We calculated mean nearest-neighbour distance and lattice parameter c for 15 crystals with the wurtzite structure with MACE-MPA-0+D3(BJ), using MACE 0.3.16, and put the results in the table below.

```
crystal,mean nearest-neighbour distance (Å),c (Å)
BN,1.5527,4.17
AlP,2.3591,6.33
InSb,2.8216,7.52
InP,2.5603,6.85
InN,2.1717,5.74
AgBr,2.6836,7.26
InAs,2.6524,7.11
AgI,2.8115,7.60
HgSe,2.6813,7.15
LiI,2.7160,7.28
AgH,1.9175,5.16
BeSe,2.2397,5.99
MgO,1.9694,5.10
AuI,2.7517,7.17
CuI,2.5831,6.97
```

The range of mean nearest-neighbour distance runs from 1.5527 Å for BN up to 2.8216 Å for InSb. In most cases, a crystal with a larger lattice parameter c also has a larger mean nearest-neighbour distance. It doesn't hold for AgBr compared with AuI. Its lattice parameter c is larger (7.26 Å against 7.17 Å), yet its mean nearest-neighbour distance, at 2.6836 Å, is smaller than that of AuI, at 2.7517 Å. Look at InN 2.1717 Å, InP 2.5603 Å, InAs 2.6524 Å, InSb 2.8216 Å. Only one element changes, going down the group, and mean nearest-neighbour distance goes up steadily.